### Volume per atom and band gap of crystals of space group Imm2

For this part of the report, 10 crystals of space group Imm2 were calculated with PBE in the unnamed plane-wave code, and their volume per atom and band gap are given in the table. The mean atomic mass followed from the formula and was therefore not one of the calculated results.

```
crystal,volume per atom (Å³),band gap (eV),mean atomic mass (u)
KCaHfSbO6,13.53,3.13,47.54
Be3Te2Se,20.85,1.95,60.20
CeO2,13.60,1.88,57.37
Al2InN3,12.20,1.64,35.13
AlIn2As3,27.33,0.13,80.23
HgTe,36.73,0.02,164.09
ZnSn2N3,15.09,0.00,57.47
NiO,11.25,0.00,37.35
YbH3,8.21,0.00,44.02
Mg2GeN3,12.54,0.00,27.21
```

I found that a higher mean atomic mass usually went together with a larger volume per atom. YbH3 and Mg2GeN3 went against this. With 44.02 u, YbH3 had a higher mean atomic mass than Mg2GeN3, which had 27.21 u. Even so, the volume per atom of YbH3, 8.21 Å³, was smaller than that of Mg2GeN3, 12.54 Å³. Of all the crystals in the table, HgTe had the largest volume per atom (36.73 Å³), and YbH3 had the smallest volume per atom (8.21 Å³).